### The electron affinity, ionisation energy and band gap of films that contain aluminium from calculation

I ran HSE06@PBE calculations in GPAW for 18 films that contain aluminium, and the table gives their electron affinity, ionisation energy and band gap. I took the structures from an earlier relaxation with r2SCAN.

| crystal | crystal structure | film | electron affinity (eV) | ionisation energy (eV) | band gap (eV) |
|---|---|---|---|---|---|
| Al2GaAs2P(010) | Imm2 | 5.9 Å | 4.62 | 5.79 | 1.2 |
| AlGaS3(001) | C2/m | 13.5 Å | 4.56 | 7.21 | 2.6 |
| InAlN2(11-20) | P3m1 | 6.6 Å | 4.16 | 6.07 | 1.9 |
| AlGaBAs3(11-20) | P3m1 | 9.6 Å | 4.11 | 5.32 | 1.2 |
| AlInP2(100) | P-4m2 | 14.0 Å | 4.06 | 5.73 | 1.7 |
| Al2Ga2AsP3(010) | Cm | 7.9 Å | 3.91 | 5.89 | 2.0 |
| AlIn2As2P(010) | Imm2 | 18.7 Å | 3.76 | 5.29 | 1.5 |
| AlGa4As5(010) | Cm | 8.1 Å | 3.73 | 5.45 | 1.7 |
| GaAlP2(11-20) | P3m1 | 9.6 Å | 3.66 | 6.07 | 2.4 |
| AlInAs2(11-20) | R3m | 8.4 Å | 3.65 | 5.51 | 1.9 |
| AlIn2Sb3(11-20) | P3m1 | 9.1 Å | 3.64 | 4.98 | 1.3 |
| AlGaInAs3(10-10) | P6_3mc | 7.1 Å | 3.62 | 5.27 | 1.7 |
| Al2GaAsP2(11-20) | P3m1 | 3.9 Å | 3.41 | 6.25 | 2.8 |
| AlAs(110) | zinc blende | 4.0 Å | 3.40 | 6.11 | 2.7 |
| Al3As2P(100) | I-4m2 | 4.0 Å | 3.38 | 6.18 | 2.8 |
| AlBPN(11-20) | P3m1 | 6.3 Å | 2.98 | 5.75 | 2.8 |
| Al2GaB3N6(10-10) | P31m | 12.8 Å | 2.09 | 5.83 | 3.7 |
| Al2O3(100) | C2/m | 22.9 Å | 1.89 | 8.11 | 6.2 |

The ionisation energy is highest for Al2O3(100) (8.11 eV) and lowest for AlIn2Sb3(11-20) (4.98 eV). Crystals with a higher ionisation energy mostly have a larger band gap as well. The tendency does not hold for AlGaS3(001) and Al2GaB3N6(10-10). With 7.21 eV against 5.83 eV, AlGaS3(001) has the higher ionisation energy, but its band gap, 2.6 eV, is smaller than that of Al2GaB3N6(10-10), 3.7 eV. Another exception concerns Al2GaAs2P(010) and AlGaInAs3(10-10): Al2GaAs2P(010) has the higher ionisation energy (5.79 eV against 5.27 eV), yet its band gap of 1.2 eV is smaller than the 1.7 eV of AlGaInAs3(10-10).